Listed here are 13 crystals of three elements together with their formation energy and mean nearest-neighbour distance, each obtained from an AM05 calculation in SIESTA 5.4.2.

| crystal | structure | formation energy (eV/atom) | mean nearest-neighbour distance (Å) |
|---|---|---|---|
| CuBiTe2 | R3m | 0.126 | 2.729 |
| Fe4Co3Ni | P4/mmm | 0.014 | 2.421 |
| ZnHg4Te5 | I-4m2 | −0.194 | 2.811 |
| GaAgTe2 | I-42d | −0.211 | 2.690 |
| VGaGe | Fdd2 | −0.253 | 2.550 |
| ZnCd3Te4 | Amm2 | −0.277 | 2.726 |
| SrCd2Sb2 | P-3m1 | −0.500 | 2.980 |
| CdCuO2 | P4/mmm | −0.806 | 2.053 |
| TaNbN2 | Pc | −1.440 | 2.202 |
| WGeO4 | Cmmm | −1.652 | 1.933 |
| Ba3Pb2O7 | I4/mmm | −1.895 | 2.312 |
| RbReO4 | I4_1/a | −1.943 | 1.950 |
| W2MoO9 | P-3m1 | −2.051 | 1.902 |

The mean nearest-neighbour distance is largest for SrCd2Sb2 and smallest for W2MoO9, with values of 2.980 Å and 1.902 Å. Crystals with a larger mean nearest-neighbour distance mostly also have a higher formation energy. For SrCd2Sb2 (mean nearest-neighbour distance 2.980 Å, formation energy −0.500 eV/atom) and Fe4Co3Ni (mean nearest-neighbour distance 2.421 Å, formation energy 0.014 eV/atom), the tendency fails: the larger mean nearest-neighbour distance belongs to SrCd2Sb2, yet its formation energy is lower.